## Crystals that contain arsenic: band gaps

We consider here 10 crystals that contain arsenic, whose band gaps were computed with HSE06 in VASP 6.6.1 and are listed in the table that follows. The geometries used here are those obtained from an earlier relaxation with PBEsol. Unlike the other columns, the mean atomic mass is fixed by the formula alone and was not calculated.

```
crystal      structure  mean atomic mass (u)  band gap (eV)
Al3GaAs2P2        P3m1                    45           2.07
Al5InAs3P3          P1                    47           2.16
TiCdAsP            R3m                    67           1.12
Ga4As3P          P-43m                    67           1.72
RuAsS           P2_1/c                    69           1.65
In4AsN3          P-43m                    72           0.00
Al2InSbAs2        Imm2                    73           1.40
AlSbAs2          P-4m2                    75           0.00
Al2Ga2Sb3As         Cm                    79           1.17
MgHgAsBr           R3m                    95           0.64
```

On the whole, crystals with a larger band gap have a lower mean atomic mass, though the tendency is not without exceptions. The tendency does not hold for Al2Ga2Sb3As and In4AsN3. Although the band gap of Al2Ga2Sb3As is larger (1.17 eV as against 0.00 eV), its mean atomic mass of 79 u is higher than the 72 u of In4AsN3. For the other crystals the mean band gap is 0.81 eV, while for the 4 that contain phosphorus it is 1.77 eV.